Crystals that contain rhodium: mean nearest-neighbour distance and density of states near the Fermi level

For 10 crystals that contain rhodium we computed the mean nearest-neighbour distance and density of states near the Fermi level with r2SCAN in VASP, and the results are collected in the table.

```
crystal      structure  mean nearest-neighbour distance (Å)  DOS within 0.2 eV of the Fermi level (states/eV per atom)
VRh             P4/mmm                               2.6471                                                      1.044
CaRh2      cubic Laves                               2.8087                                                      1.023
MnRh         CsCl type                               2.6194                                                      0.835
InRh         CsCl type                               2.7793                                                      0.525
LaRh2Ge2        I4/mmm                               2.6236                                                      0.502
Rh2Bi     antifluorite                               2.6694                                                      0.466
GdRh3B           Pm-3m                               2.2729                                                      0.464
Li2GaRh          F-43m                               2.5750                                                      0.314
LaRhGe3           I4mm                               2.5900                                                      0.312
Al6Cu2Rh          C2/m                               2.4908                                                      0.265
```

The mean nearest-neighbour distance and the density of states near the Fermi level broadly move together here. Where the mean nearest-neighbour distance is larger, the density of states near the Fermi level is mostly higher too. The tendency does not hold for Rh2Bi and MnRh. The mean nearest-neighbour distance of Rh2Bi is larger, 2.6694 Å compared with 2.6194 Å, but its density of states near the Fermi level, 0.466 states/eV per atom, is lower than that of MnRh, 0.835 states/eV per atom.